# Calculated density of states near the Fermi level and mean nearest-neighbour distance for a set of films that contain aluminium

For 14 films that contain aluminium, the density of states near the Fermi level and mean nearest-neighbour distance given here were obtained from calculations with PBEsol, performed in VASP 6.6.1.

```
crystal           crystal structure                     film  DOS within 0.2 eV of the Fermi level (states/eV per atom)  mean nearest-neighbour distance (Å)
Al2CoPt(001)                   P2_1                    9.4 Å                                                       0.64                                 2.42
TiAlRu2(110)                Heusler                    8.5 Å                                                       0.71                                 2.53
ZnAl2(10-10)              CdI2 type                    9.7 Å                                                       0.37                                 2.69
Hf3TiAl4(110)                     –  12 Å, Ti at the surface                                                       1.04                                 2.71
Al3Ni(010)                     C2/m                    8.3 Å                                                       0.41                                 2.53
Al3Ga5B2N10(110)                  –   10 Å, B at the surface                                                       0.09                                 1.91
Al4In2Cu3(110)                    –  12 Å, In at the surface                                                       0.34                                 2.48
NbAl2Ru3(010)                  Cmmm                   12.7 Å                                                       0.46                                 2.60
AlPt(110)                    P4/mmm                    9.0 Å                                                       0.31                                 2.59
Zn2Al16In3(100)                   –  14 Å, Zn at the surface                                                       0.40                                 2.77
AlCuPtIr(110)                     –   8 Å, Pt at the surface                                                       0.65                                 2.48
Al2CoNi(010)                 Pmc2_1                   14.8 Å                                                       0.58                                 2.35
TiTaAl2(110)                   Pmmm                    6.9 Å                                                       1.05                                 2.74
Al3Ag(010)                     R-3m                    8.7 Å                                                       0.36                                 2.73
```

Among the crystals in the table, TiTaAl2(110) has the highest density of states near the Fermi level, at 1.05 states/eV per atom, and Al3Ga5B2N10(110) has the lowest density of states near the Fermi level, at 0.09 states/eV per atom. In the present set, the mean nearest-neighbour distance offers no clear indication of the density of states near the Fermi level.